Density and mean nearest-neighbour distance of crystals that contain silicon

In the following table, 19 crystals that contain silicon are compared by their density and mean nearest-neighbour distance. These values come from calculations with SevenNet-l3i5 in SevenNet.

| crystal | structure | density (g/cm³) | mean nearest-neighbour distance (Å) |
|---|---|---|---|
| ScZrHf2Si2Ge2 | Pm | 7.91 | 2.6485 |
| YMnSi | P4/nmm | 5.17 | 2.5992 |
| TiSi2 | Fddd | 4.06 | 2.5402 |
| SiGe4Sn | C2 | 5.32 | 2.4868 |
| SiGe7 | Amm2 | 4.79 | 2.4509 |
| PdRu3Si3Ge | Pm | 8.22 | 2.4465 |
| Si3Sn | Pmma | 3.56 | 2.4443 |
| CoPt2Si6 | I4/mmm | 7.69 | 2.3875 |
| CoNi3Pt2Si6 | P4mm | 8.78 | 2.3784 |
| Co3PdSi3Ge | R3 | 7.53 | 2.3579 |
| HfNbSiC | R3m | 8.69 | 2.3546 |
| HfTaSiC | R3m | 11.20 | 2.3508 |
| CoPtSiGe | Pmc2_1 | 10.26 | 2.3257 |
| Co2NiRuSi8 | P2/m | 5.17 | 2.3151 |
| CoNiSi4 | C2/m | 4.91 | 2.3121 |
| Si2GeC | P-4m2 | 3.77 | 2.0706 |
| HfSi2PbO8 | Cmm2 | 7.41 | 1.8523 |
| LaNbSiGeO8 | I-4m2 | 5.07 | 1.7995 |
| TiSiCO6 | P2 | 2.51 | 1.5089 |

For this set of crystals, the density does not follow the mean nearest-neighbour distance in any obvious way. Of the crystals in the table, HfTaSiC has the highest density, at 11.20 g/cm³, and TiSiCO6 has the lowest density, at 2.51 g/cm³.